**Computed bulk modulus and minimum optical phonon frequency of crystals of space group C2/m that contain tungsten**

We calculated bulk modulus and minimum optical phonon frequency for 20 crystals of space group C2/m that contain tungsten with PET-MAD-S 1.6 in UPET, and the results are collected in the table below. The mean atomic mass column is worked out from the formula and is not an output of the calculations.

| crystal | mean atomic mass (u) | bulk modulus (GPa) | min. optical phonon at Γ (cm⁻¹) |
|---|---|---|---|
| WMoB8 | 36.63 | 292.0 | 168.74 |
| W6Mo | 171.28 | 228.1 | 88.33 |
| TaW6 | 183.43 | 219.9 | 110.65 |
| NbW4 | 165.65 | 208.6 | 117.22 |
| VWSi4 | 57.85 | 196.7 | 206.90 |
| TaW3Si8 | 79.76 | 188.2 | 107.63 |
| Ta2WMo2 | 147.53 | 184.4 | 105.15 |
| Nb2W3 | 147.47 | 183.0 | 108.13 |
| WMo6 | 108.51 | 182.3 | 95.89 |
| NbW2Si6 | 69.90 | 181.9 | 130.58 |
| ZrWSi4 | 64.57 | 142.1 | 175.92 |
| TiAl6W | 49.20 | 127.6 | 151.61 |
| TiGa6W | 81.26 | 122.1 | 92.81 |
| SrW2O6 | 61.25 | 111.9 | 83.73 |
| W5Se8 | 119.31 | 92.5 | 34.55 |
| AlWSe4 | 87.78 | 59.6 | 54.23 |
| AlWS4 | 56.51 | 57.7 | 88.27 |
| Ti2WSnS8 | 54.56 | 40.0 | 56.06 |
| HfW2SnSe8 | 108.05 | 34.6 | -134.86 |
| WSn2O5 | 62.66 | 34.3 | 50.39 |

In most cases a higher bulk modulus goes along with a higher minimum optical phonon frequency. W6Mo goes against this: its bulk modulus is higher than that of ZrWSi4 (228.1 GPa against 142.1 GPa), yet its minimum optical phonon frequency is lower (88.33 cm⁻¹ against 175.92 cm⁻¹). Close bulk modulus values do not guarantee close minimum optical phonon frequency values. HfW2SnSe8 and WSn2O5 sit at 34.6 GPa and 34.3 GPa for bulk modulus, but at -134.86 cm⁻¹ and 50.39 cm⁻¹ for minimum optical phonon frequency. Averaged over the 3 crystals that contain tin, the bulk modulus is 36.3 GPa. The others average 163.4 GPa.

The phonon table follows the usual convention of writing imaginary frequencies as negative numbers. Any such entry means this form of the structure is not stable.